## Crystals with the spinel structure: minimum direct gap, bulk modulus and elastic constant C11 from calculation

VASP calculations at the PBEsol level supplied the minimum direct gap, bulk modulus and elastic constant C11 of the 8 crystals with the spinel structure collected here.

```
crystal,minimum direct gap (eV),bulk modulus (GPa),C11 (GPa)
Rb2MoO4,4.602,38.80,76
CaY2Se4,2.038,51.56,56
MgAl2Se4,1.770,67.82,86
MgSc2S4,1.454,75.45,95
Ga2CdS4,1.632,82.06,96
Sc2ZnS4,0.381,82.77,116
ZnAl2S4,2.401,93.11,131
Mg2SiO4,4.934,184.52,327
```

Crystals with a higher elastic constant C11 tend to have a higher bulk modulus as well. The rule does not hold for every pair. Rb2MoO4 has a higher elastic constant C11 than CaY2Se4 (76 GPa against 56 GPa), yet a lower bulk modulus (38.80 GPa against 51.56 GPa). No other crystal in the table reaches the bulk modulus of Mg2SiO4, 184.52 GPa, and none falls below that of Rb2MoO4, 38.80 GPa. Averaged over the 3 crystals that contain magnesium, the bulk modulus comes to 109.26 GPa. For the others it is 69.66 GPa.